# Computed volume per atom, bulk modulus and maximum zone-centre phonon frequency without LO shift of crystals that contain nitrogen

This record gives calculated volume per atom, bulk modulus and maximum zone-centre phonon frequency without LO shift for 12 crystals that contain nitrogen. The calculations were run in the unnamed code with PBE. Unlike the other columns, the mean atomic mass came directly from the composition.

```
crystal           volume per atom (Å³)  mean atomic mass (u)  bulk modulus (GPa)  max. phonon at Γ, no LO shift (cm⁻¹)
NbMoN2 (P-3m1)                   10.47                    54               326.9                                   580
ZrTi5N6 (C2/m)                   10.03                    35               267.5                                   590
TiNb2N3 (C2/m)                   10.40                    46               296.0                                   592
YScN2 (C2)                       13.16                    40               173.9                                   594
YSc2N3 (P-3m1)                   12.56                    37               180.6                                   604
Ga3In2N5 (C2)                    13.33                    51               149.1                                   611
Al4As2PN (Cm)                    18.92                    38                84.9                                   615
Y2Sc3N5 (I4/mmm)                 12.90                    38               173.9                                   625
Ga2In3N5 (R3m)                   14.33                    55               135.0                                   658
Ca3Mg3N4 (P2/m)                  16.16                    25                75.5                                   682
YAlGa2N4 (Pm)                    13.00                    39               148.3                                   697
Ti2N2O (I4/mmm)                  14.29                    28               169.3                                   744
```

The highest maximum zone-centre phonon frequency without LO shift in the table belonged to Ti2N2O, at 744 cm⁻¹, and the lowest to NbMoN2, at 580 cm⁻¹. In most cases, the crystals with the higher bulk modulus showed the lower maximum zone-centre phonon frequency without LO shift. Against the tendency, Ti2N2O shows a higher bulk modulus than Al4As2PN (169.3 GPa vs. 84.9 GPa), while its maximum zone-centre phonon frequency without LO shift is higher (744 cm⁻¹ vs. 615 cm⁻¹). Another departure from the tendency was recorded for Y2Sc3N5 against Ga3In2N5. Although Y2Sc3N5 had the higher bulk modulus of the two (173.9 GPa versus 149.1 GPa), its maximum zone-centre phonon frequency without LO shift was higher than that of Ga3In2N5 (625 cm⁻¹ versus 611 cm⁻¹).